**Calculated band gaps of crystals that contain indium**

For 18 crystals that contain indium, the band gaps were calculated with PBE using VASP 6.6.1, and the results are collected in the table below. The calculations were performed on crystal structures that had first been relaxed with PBEsol. The mean atomic mass listed in the table is not a result of the calculations but follows directly from the chemical formula.

| crystal | structure | mean atomic mass (u) | band gap (eV) |
|---|---|---|---|
| InFeCuMo | P4mm | 82.5 | 0.00 |
| In8SbAs4PN2 | P1 | 87.4 | 0.00 |
| Al2InP3 | P3m1 | 43.6 | 1.41 |
| ScGaInN3 | Cm | 45.3 | 1.44 |
| Ga2In2Te3Se | Fmm2 | 103.9 | 0.00 |
| GaInS3 | R3c | 56.1 | 0.42 |
| In2AsP | I-42d | 83.9 | 0.20 |
| GaInBiSb | R3m | 128.8 | 0.00 |
| YSc2InO6 | R32 | 39.0 | 2.29 |
| Sc2AlInN4 | Pmmm | 36.0 | 0.86 |
| GaInN2 | R-3m | 53.1 | 0.59 |
| In2BAs3 | I-4m2 | 77.5 | 0.00 |
| InAg3Au | Cm | 127.1 | 0.00 |
| ScInN2 | P-3m1 | 46.9 | 0.71 |
| Sc4InN5 | C2/m | 36.5 | 0.73 |
| YSc2InN4 | I4/mmm | 43.7 | 0.67 |
| AlIn2AsN2 | Imm2 | 59.9 | 0.00 |
| Al2GaInP4 | R3m | 45.3 | 1.30 |

Among the 6 crystals that contain scandium, the band gap averages 1.12 eV, whereas the remaining crystals average 0.33 eV. A tendency can be observed for the band gap to be smaller in crystals whose mean atomic mass is higher, though not without exceptions. ScGaInN3 departs from this tendency: its mean atomic mass is higher than that of Sc4InN5 (45.3 u against 36.5 u), yet its band gap is larger (1.44 eV against 0.73 eV).